The table lists the volume per atom and density of 12 crystals that contain antimony, calculated with MACE-MPA-0 in MACE. Unlike the other columns, the mean atomic mass comes directly from the formula.

```
crystal,structure,volume per atom (Å³),density (g/cm³),mean atomic mass (u)
GaFeSb2O6,R3,13.512,5.7,46.51
B3SbAs2,P3m1,15.370,5.5,50.67
Fe2SbAsS2,Pc,15.479,6.7,62.08
Li18SbAs5,P-62m,16.867,2.5,25.89
GaAg3Au3Sb,R3m,18.969,12.1,138.25
SnPbBiSbCl2O4,Amm2,19.907,6.6,79.15
GaSbAsN,Pmm2,20.105,5.8,70.10
Al5Sb2AsP2,C2,24.340,3.5,51.53
Ga3Sb2P,C222,26.442,5.1,80.61
Ga3In2Sb2As3,Cm,28.526,5.3,90.71
GaIn6SbAs6,R3m,29.731,5.3,95.00
LaSbTe3,P2_1/m,33.784,6.3,128.69
```

There is a general tendency for the mean atomic mass to increase with the volume per atom. The tendency does not hold for Ga3Sb2P and GaAg3Au3Sb. Although Ga3Sb2P has the larger volume per atom of the two (26.442 Å³, 18.969 Å³), its mean atomic mass of 80.61 u is lower than the 138.25 u of GaAg3Au3Sb. Likewise, Li18SbAs5 and B3SbAs2 do not follow the pattern. Li18SbAs5 has the larger volume per atom, 16.867 Å³ against 15.370 Å³. Its mean atomic mass, however, is lower than the one obtained for B3SbAs2: 25.89 u compared with 50.67 u. Calculations of this sort leave open whether all these crystals can be made. Some have so far existed only on paper.